Calculations with r2SCAN in VASP provide the net spin moments per atom of the 7 crystals that contain selenium shown in the table below. Prior to these calculations, all structures were relaxed with PBEsol. It should be kept in mind that the mean atomic mass is determined by the formula, not by the calculations.

| crystal | structure | net moment per atom (μB) | mean atomic mass (u) |
|---|---|---|---|
| Sc2MnSe4 | spinel | 0.7 | 65.8 |
| Mn5CdSe | P4/mmm | 0.0 | 66.6 |
| FeSe | NiAs type | 1.3 | 67.4 |
| VGaSe4 | Cmmm | 0.1 | 72.8 |
| NaGdSeS | R3m | 1.8 | 72.8 |
| CoCu2SnSe4 | Fmm2 | 0.0 | 77.6 |
| MnCd4Se5 | R3m | 0.5 | 89.9 |

With a mean atomic mass of 66.6 u, Mn5CdSe closely matches FeSe (67.4 u), but the net spin moment per atom of Mn5CdSe, 0.0 μB, is clearly distinct from the 1.3 μB of FeSe. The table offers no clear connection between the mean atomic mass of a crystal and its net spin moment per atom.